## Crystals of space group Im-3m: volume per atom, density and effective electron mass

All values in this table were calculated with PBE, using SIESTA. It covers the volume per atom, density and effective electron mass of 6 crystals of space group Im-3m.

| crystal | volume per atom (Å³) | density (g/cm³) | electron mass (mₑ) |
|---|---|---|---|
| Y3AlF12 | 18.896 | 2.9 | 0.547 |
| YAl3F12 | 14.369 | 2.9 | 0.567 |
| Cs4ICl3 | 38.788 | 4.1 | 0.354 |
| Cs4I3Cl | 44.969 | 4.4 | 0.302 |
| Cs4IBr3 | 41.934 | 4.4 | 0.312 |
| Cs4I3Br | 45.854 | 4.5 | 0.288 |

Ordering the table by effective electron mass and by volume per atom gave two sequences that were exact reverses of each other.